The table below lists the density of states near the Fermi level and net spin moment per atom of 7 crystals of space group I4/mmm that contain palladium, calculated with r2SCAN in VASP 6.6.1. Note the two steps: the structures were relaxed with PBE, and the properties were calculated afterwards with a different method.

```
crystal    DOS within 0.2 eV of the Fermi level (states/eV per atom)  net moment per atom (μB)
Ni3Pd2                                                          1.23                     0.575
Fe2Pd3Pt2                                                       1.01                     1.114
SmZn2Pd2                                                        0.98                     1.203
Co3Pd2                                                          0.80                     1.266
Co2Pd                                                           0.83                     1.377
Fe2Pd3                                                          0.79                     1.498
Fe3Pd2                                                          0.64                     1.852
```

With 1.23 states/eV per atom, the density of states near the Fermi level of Ni3Pd2 is the highest in this table. The density of states near the Fermi level of Fe3Pd2, 0.64 states/eV per atom, is the lowest. The net spin moment per atom and the density of states near the Fermi level tend to move in opposite directions in this table, although not every pair of crystals follows the pattern. Not every pair fits. Take Co2Pd (net spin moment per atom 1.377 μB, density of states near the Fermi level 0.83 states/eV per atom) and Co3Pd2 (net spin moment per atom 1.266 μB, density of states near the Fermi level 0.80 states/eV per atom): Co2Pd has the larger net spin moment per atom, yet its density of states near the Fermi level is higher.